The table lists the density, maximum atomic spin moment and mean nearest-neighbour distance of 14 crystals that contain nickel, which we calculate with PBE in the unnamed plane-wave code.

| crystal | density (g/cm³) | max. spin moment of an atom (μB) | mean nearest-neighbour distance (Å) |
|---|---|---|---|
| MgNiPd2O4 (C2/m) | 6.6 | 0.10 | 1.95 |
| Ba2NiMoO6 (Fm-3m) | 6.6 | 1.58 | 2.14 |
| Mn2NiO3 (P-3m1) | 5.8 | 3.95 | 2.17 |
| NiMoSi (half-Heusler) | 6.9 | 0.90 | 2.43 |
| Fe4Co3Ni (I4/mmm) | 8.3 | 2.79 | 2.46 |
| CoNi6Pd (P4/mmm) | 9.3 | 1.88 | 2.49 |
| Ni5Pd2 (Immm) | 9.8 | 0.79 | 2.50 |
| Al3CoNiPt (C2/m) | 8.4 | 0.45 | 2.50 |
| FeNi6Pt (P4/mmm) | 10.7 | 2.87 | 2.50 |
| CoNi2Pd (C2/m) | 9.6 | 1.88 | 2.52 |
| Fe3Co4Ni2Sn3 (P-3m1) | 9.0 | 2.95 | 2.57 |
| FeNi3PtIr3 (P-4m2) | 16.0 | 2.61 | 2.58 |
| Fe2NiPdPt2 (P1) | 13.4 | 3.05 | 2.60 |
| FeCoNi2Pd2Pt2 (Pmmm) | 12.8 | 3.20 | 2.65 |

Crystals with a larger mean nearest-neighbour distance mostly have a higher density as well. Fe3Co4Ni2Sn3 departs from this tendency. Its mean nearest-neighbour distance is larger than that of Ni5Pd2 (2.57 Å against 2.50 Å), but its density is lower (9.0 g/cm³ against 9.8 g/cm³). A further exception appears for Al3CoNiPt and CoNi6Pd. Although Al3CoNiPt has the larger mean nearest-neighbour distance, with 2.50 Å against 2.49 Å for CoNi6Pd, the calculation gives Al3CoNiPt a density of 8.4 g/cm³, which is lower than the 9.3 g/cm³ of CoNi6Pd. The mean nearest-neighbour distance barely separates Fe3Co4Ni2Sn3 (2.57 Å) from FeNi3PtIr3 (2.58 Å), while the density does: 9.0 g/cm³ against 16.0 g/cm³.